The table below lists the gap between filled and empty levels and maximum shift of a host atom of 6 oxygen vacancies, all calculated with PBE in the unnamed plane-wave code.

| crystal | crystal structure | defect | gap between filled and empty levels (eV) | max. shift of a host atom (Å) |
|---|---|---|---|---|
| CsNaH2O2 | Pm | O vacancy (6-fold site), cell of 47 atoms | 2.05 | 1.179 |
| TaInO4 | P2/c | O vacancy (next to 1 In and 2 Ta), cell of 23 atoms | 2.15 | 0.716 |
| Ba3Nb2ZnO9 | P-3m1 | O vacancy (next to 1 Nb and 1 Zn), cell of 29 atoms | 1.14 | 0.692 |
| WO3 | P6/mmm | O vacancy (site 2 of 2), cell of 23 atoms | 0.00 | 0.109 |
| Ba3Zr2O7 | I4/mmm | O vacancy (site 3 of 3), cell of 23 atoms | 0.00 | 0.107 |
| HfO2 | P2_1/c | O vacancy (3-fold site), cell of 23 atoms | 1.05 | 0.069 |

The maximum shift of a host atom follows the gap between filled and empty levels fairly well here. In most pairs of crystals, the one with the larger gap between filled and empty levels also has the larger maximum shift of a host atom. Not every pair follows this pattern. Compare the O vacancy in HfO2 and the O vacancy in WO3: the O vacancy in HfO2 has the larger gap between filled and empty levels, 1.05 eV to 0.00 eV, and still its maximum shift of a host atom, 0.069 Å, is smaller than the 0.109 Å of the O vacancy in WO3.